### Calculated formation energy, band gap and density for crystals that contain bromine

Each row of the table is one of 7 crystals that contain bromine, and the columns give the formation energy, band gap and density. All values come from calculations with PBEsol, run in VASP.

| crystal | formation energy (eV/atom) | band gap (eV) | density (g/cm³) |
|---|---|---|---|
| Mg6P3BrCl2 (R32) | -0.886 | 1.01 | 2.342 |
| Cs2SnPbBr2Cl4 (I4/mmm) | -1.467 | 0.85 | 4.111 |
| Cs6Br4O (R-3c) | -1.702 | 2.01 | 4.112 |
| CsGeI2Br (Cm) | -1.089 | 0.66 | 4.565 |
| Ni2BrN (P3m1) | 0.160 | 0.00 | 6.368 |
| NbWBr2N2 (P-6m2) | 0.023 | 0.00 | 8.488 |
| Au2BrCl (P3m1) | 0.125 | 0.00 | 8.642 |

Crystals with a larger band gap mostly have a lower formation energy, though not in every case. Mg6P3BrCl2 and Cs2SnPbBr2Cl4 go against this tendency. The band gap of Mg6P3BrCl2 (1.01 eV) is larger than that of Cs2SnPbBr2Cl4 (0.85 eV), yet its formation energy (-0.886 eV/atom) is higher than the formation energy of Cs2SnPbBr2Cl4 (-1.467 eV/atom). If the table is split into the 3 crystals that contain caesium and the rest, the mean formation energy is -1.419 eV/atom for the first group and -0.144 eV/atom for the second. Ni2BrN has the highest formation energy in this set, 0.160 eV/atom, while Cs6Br4O has the lowest, -1.702 eV/atom. It is common for PBEsol to give band gaps that are smaller than those found in measurements. The calculations say nothing about whether all of these crystals can be made, and a few of them exist only on paper.